# Calculated band gaps, crystals of space group P3m1

The following table holds band gaps of 14 crystals of space group P3m1, as computed with PBE0@PBE in GPAW 26.7.0. The structures come from an earlier relaxation with PBEsol, a different method from the one used here. The column of mean atomic mass comes from the chemical formula alone.

| crystal | mean atomic mass (u) | band gap (eV) |
|---|---|---|
| MgZn2AsP | 52.19 | 1.5 |
| SiGe | 50.36 | 1.6 |
| AlIn2Sb3 | 103.65 | 1.6 |
| MgGeN2 | 31.24 | 2.1 |
| ZnCdHgS3 | 79.09 | 2.2 |
| MgCd5Se4S2 | 80.53 | 2.4 |
| Zn3HgSeS3 | 71.49 | 2.5 |
| Y2AlInN4 | 46.96 | 2.7 |
| Y2AlGaN4 | 41.32 | 3.2 |
| AlGaInN3 | 42.26 | 3.3 |
| AlAgS2 | 49.74 | 3.6 |
| Mg2Zn2SeS3 | 44.32 | 3.8 |
| La3YO6 | 60.16 | 6.5 |
| LaYO3 | 55.16 | 6.6 |

LaYO3 has the largest band gap in the table, at 6.6 eV, and MgZn2AsP the smallest, at 1.5 eV. For this set, knowing the band gap tells us little about the mean atomic mass. We split the table: 4 crystals contain yttrium and average 4.8 eV for the band gap, the remaining ones 2.5 eV. These calculations do not show whether all of these crystals can be made, and some exist only on paper.